For this report, 11 crystals that contain barium were studied. Their mean nearest-neighbour distance and band gap, as calculated with MS1 in VASP, are shown in the table. It should be said that the mean atomic mass is taken from the formula and not from the calculations.

| crystal | structure | mean nearest-neighbour distance (Å) | mean atomic mass (u) | band gap (eV) |
|---|---|---|---|---|
| BaSrSb2O6 | Cm | 2.163 | 56.45 | 0.8 |
| Ba3Ga2O6 | I4/mmm | 2.163 | 58.86 | 1.3 |
| Ba4ZrHfTi2O12 | I4/mmm | 2.184 | 55.34 | 2.3 |
| Ba2HfTiO6 | P4/mmm | 2.184 | 59.70 | 2.3 |
| BaZnO2 | Cmcm | 2.188 | 58.68 | 2.6 |
| Ba2ZrTiO6 | P4/mmm | 2.188 | 50.97 | 2.3 |
| Ba2SnO4 | I4/mmm | 2.240 | 65.34 | 3.2 |
| Ba2ZrO4 | I4/mmm | 2.257 | 61.41 | 3.5 |
| Ba3In2O6 | I4/mmm | 2.262 | 67.06 | 1.1 |
| Ba3Tl2O6 | I4/mmm | 2.309 | 83.34 | 0.0 |
| BaCuSb | P6_3/mmc | 2.950 | 107.55 | 0.0 |

There is a general tendency for the mean atomic mass and the mean nearest-neighbour distance to rise together, so a higher mean atomic mass usually comes with a larger mean nearest-neighbour distance. An exception is Ba3Ga2O6: its mean atomic mass is higher than that of Ba2ZrTiO6 (58.86 u against 50.97 u), yet its mean nearest-neighbour distance is smaller (2.163 Å against 2.188 Å).